For 11 crystals of three elements, the elastic constant C11, elastic constant C12, longitudinal speed of sound and mean nearest-neighbour distance listed here were obtained from calculations with MACE-MPA-0, carried out in MACE 0.3.16.

| crystal | C11 (GPa) | C12 (GPa) | longitudinal speed of sound (km/s) | mean nearest-neighbour distance (Å) |
|---|---|---|---|---|
| MnSnS3 (R3) | 99 | 42 | 4.29 | 2.530 |
| Al2SbP (P-4m2) | 122 | 39 | 5.83 | 2.475 |
| CaZnO2 (P3m1) | 126 | 74 | 5.67 | 2.063 |
| TiCO4 (F-43m) | 153 | 120 | 8.90 | 1.448 |
| Ti2ZnAg (P4/mmm) | 155 | 84 | 5.08 | 2.799 |
| PdRh2O4 (spinel) | 174 | 161 | 5.01 | 2.078 |
| MgSc2O4 (R3m) | 222 | 138 | 7.74 | 2.037 |
| HfVO4 (P-42_1m) | 262 | 179 | 6.80 | 1.960 |
| TiPdPt2 (P4mm) | 289 | 127 | 4.41 | 2.730 |
| HfTaC (P3m1) | 359 | 122 | 4.51 | 2.227 |
| TiTa3C4 (Pm-3m) | 715 | 166 | 7.29 | 2.218 |

- At the upper end of the range in elastic constant C12 stands HfVO4, with 179 GPa. At the lower end stands Al2SbP, with 39 GPa.
- Taken as a whole, the table shows a higher elastic constant C12 for crystals whose elastic constant C11 is higher.
- An exception is found in HfTaC and PdRh2O4. The elastic constant C11 of HfTaC is higher (359 GPa against 174 GPa), but its elastic constant C12, at 122 GPa, is lower than that of PdRh2O4, at 161 GPa.